### Calculated formation energy, mean nearest-neighbour distance and density of crystals that contain nickel

Using PET-OMat-S as implemented in UPET 0.3.1, the formation energy, mean nearest-neighbour distance and density of 10 crystals that contain nickel were calculated. The results are shown below. The mean atomic mass is included for comparison. It follows from the formula and was not calculated.

```
crystal       structure  mean atomic mass (u)  formation energy (eV/atom)  mean nearest-neighbour distance (Å)  density (g/cm³)
NiCu4              C2/m                  62.6                        0.00                               2.5164              9.0
Ni4Ir4Si5Ge3         Pm                  85.1                       -0.48                               2.3765             10.1
NiPdPt2Si4           Pm                  83.5                       -0.57                               2.3878              9.6
LaNi2GeSn          I4mm                  89.5                       -0.59                               2.5802              7.7
CoNi6Pd            R-3m                  64.7                        0.11                               2.3985              9.3
Al3Ni              R-3m                  34.9                       -0.24                               2.5550              4.0
VFeNiSi           I-4m2                  48.4                       -0.37                               2.4592              7.0
NiIrSi4            C2/m                  60.5                       -0.44                               2.3797              6.9
CoNiPdPtSi8         R3m                  53.7                       -0.35                               2.3703              6.1
Co2NiPt4Ir       P4/mmm                 143.6                        0.09                               2.6448             17.0
```

Among these crystals, Co2NiPt4Ir has the highest density, at 17.0 g/cm³, and Al3Ni the lowest, at 4.0 g/cm³. Where the density is higher, the mean atomic mass is mostly higher as well. For NiPdPt2Si4 (density 9.6 g/cm³, mean atomic mass 83.5 u) and LaNi2GeSn (density 7.7 g/cm³, mean atomic mass 89.5 u), the tendency fails: the higher density belongs to NiPdPt2Si4, yet its mean atomic mass is lower. Each atom of LaNi2GeSn takes up more room than one of NiPdPt2Si4 (19.3 Å³ against 14.5 Å³). Because density is mean atomic mass over volume per atom, this explains why LaNi2GeSn is less dense despite its heavier atoms. Averaged over the 3 crystals that contain iridium, the density is 11.3 g/cm³, compared with 7.5 g/cm³ for the rest.

Some of the crystals here exist only on paper, and calculations of this kind cannot show whether all of them can be made.